**Shear modulus and elastic constant C44 across crystals that contain lead**

The shear modulus and elastic constant C44 of 11 crystals that contain lead were calculated with PET-OMat-S in UPET and are gathered in the table that follows.

| crystal | structure | shear modulus (GPa) | C44 (GPa) |
|---|---|---|---|
| VPb2AsO6 | P4/mmm | 73 | 78.0 |
| SiPb3 | P6_3mc | 5 | 7.7 |
| Sr2HfPbO6 | P4/mmm | 73 | 56.4 |
| Ge3Pb2C3 | P3m1 | 39 | 10.1 |
| Li2InPb | Heusler | 15 | 22.6 |
| LiMg10Pb | P-62m | 15 | 14.7 |
| Ge3SnPb2 | I-4m2 | 22 | 29.1 |
| Si4PbC5 | I-4 | 144 | 188.6 |
| Ge3Pb | P3m1 | 23 | 21.0 |
| Si3GePb2 | P-6m2 | 21 | 13.1 |
| Zr3Hf2Pb | P-6m2 | 44 | 39.6 |

Of the crystals in the table, Si4PbC5 has the highest elastic constant C44, at 188.6 GPa, and SiPb3 has the lowest, at 7.7 GPa. The elastic constant C44 and the shear modulus move largely in step, and a higher shear modulus is found mostly among the crystals whose elastic constant C44 is higher. Not every pair follows it, however. For Li2InPb the elastic constant C44 is 22.6 GPa and for Ge3Pb2C3 it is 10.1 GPa, so Li2InPb has the higher elastic constant C44, but its shear modulus of 15 GPa is lower than the 39 GPa found for Ge3Pb2C3.